For 12 crystals of three elements, the formation energy, volume per atom and Fermi velocity were calculated with vdW-DF-cx, using SIESTA 5.4.2, and the results are collected in the following table.

```
crystal,structure,formation energy (eV/atom),volume per atom (Å³),mean Fermi velocity (×10⁵ m/s)
ZnSiN2,P-6m2,0.162,11.55,5.068
Cu2NF,P-4m2,-0.270,11.59,3.560
V2MnNi,P4/mmm,-0.157,11.72,2.335
Co2NiPt,Pmmm,-0.017,11.85,2.780
TiTaSi2,Cmmm,-0.431,15.17,4.522
Li2InPd,F-43m,-0.443,16.29,8.806
InCu2Sb,P-6m2,0.074,18.77,10.023
HgPbS2,Amm2,-0.540,24.01,3.716
La2AlCu,P4/mmm,-0.185,24.80,3.253
HgZnTe2,R-3m,-0.140,25.64,6.036
LiSnBi,half-Heusler,-0.091,31.87,5.762
AgInTe2,R3m,-0.078,33.69,3.521
```

ZnSiN2 stands at the upper end of the range, with a formation energy of 0.162 eV/atom, and HgPbS2 at the lower end, with -0.540 eV/atom. In these data, knowledge of the formation energy gives little indication of the Fermi velocity.